**Elastic constant C11, elastic constant C44 and Young's modulus of crystals that contain carbon: calculated values**

The table lists 19 crystals that contain carbon together with their elastic constant C11, elastic constant C44 and Young's modulus. All values were calculated with MACE-MPA-0 in MACE 0.3.16.

| crystal | structure | C11 (GPa) | C44 (GPa) | Young's modulus (GPa) |
|---|---|---|---|---|
| HfSi4Ge2C3 | I-4m2 | 162 | 27 | 82.4 |
| Al5Ga5As2C6 | P3m1 | 165 | 34 | 103.6 |
| Zr4AlCdC2 | P-6m2 | 214 | 52 | 149.4 |
| NbWSiC | R3m | 261 | 56 | 159.5 |
| HfMoCN | P-6 | 309 | 69 | 165.2 |
| Ta2NbSiC2 | P-3m1 | 298 | 52 | 170.9 |
| Ti4AlCdC2 | P-6m2 | 240 | 64 | 178.4 |
| LaC6 | P6_3/mmc | 530 | 3 | 194.7 |
| Al2CO | I-42d | 212 | 107 | 214.0 |
| NbV5C3N3 | P3m1 | 443 | 94 | 279.7 |
| HfTiAl4C5 | R3m | 397 | 104 | 281.6 |
| HfV4CN4 | R3m | 371 | 114 | 285.3 |
| Sc2Hf3PC4 | R3m | 342 | 124 | 288.7 |
| Si5PbC6 | P3m1 | 391 | 96 | 296.2 |
| Nb3CN2 | P-6m2 | 529 | 82 | 323.5 |
| ZrHfCN | P-6m2 | 453 | 103 | 338.4 |
| Hf2TaC2N | P-3m1 | 577 | 201 | 480.9 |
| Hf3NbC4 | Pm-3m | 603 | 188 | 497.4 |
| Zr3Ta4C7 | R3m | 595 | 227 | 518.0 |

Next we compare the Young's modulus with the elastic constant C11. Crystals with a higher Young's modulus mostly have a higher elastic constant C11 as well. An example against the trend is Sc2Hf3PC4 compared with LaC6. With 288.7 GPa against 194.7 GPa, Sc2Hf3PC4 has the higher Young's modulus. Its elastic constant C11, however, is lower: 342 GPa against 530 GPa. Of the crystals in the table, 3 contain tantalum. Their average Young's modulus is 389.9 GPa. For the remaining crystals the average is 239.9 GPa.